### Calculated density, minimum optical phonon frequency and mean nearest-neighbour distance for crystals that contain indium

I ran PET-OMat-S calculations in UPET on 11 crystals that contain indium, and the table below collects their density, minimum optical phonon frequency and mean nearest-neighbour distance.

```
crystal      structure  density (g/cm³)  min. optical phonon at Γ (cm⁻¹)  mean nearest-neighbour distance (Å)
Be3InAs2P        P-6m2            4.443                           -175.3                               2.3213
Y4Sc2GaInN8         Pm            5.884                            -49.0                               2.3143
InSn5             F222            6.962                             12.2                               3.0637
AlIn3Bi2Sb2         Cm            5.864                             19.2                               2.8202
Al2In2SbAs3        R3m            4.678                             31.8                               2.5716
In4CuAg3          Pmm2            8.450                             37.4                               2.8630
Li4In2CoAg         R3m            5.396                             59.5                               2.6831
Ga3In3WO12          R3            6.884                             67.0                               1.9757
Al2Ga2InN5         R3m            5.183                             71.6                               1.9491
YSc2In2N5          R3m            6.235                             77.1                               2.3132
ScIn3O6             R3            6.222                            123.7                               2.1271
```

Of all entries, In4CuAg3 shows the highest density, 8.450 g/cm³. At the other end is Be3InAs2P, with 4.443 g/cm³. The density does not follow the minimum optical phonon frequency in any clear way here. The 3 crystals that contain aluminium have a mean density of 5.242 g/cm³. The others average 6.309 g/cm³. Reading the table: frequencies below zero stand for imaginary modes, and a structure with such a mode is not stable in this form.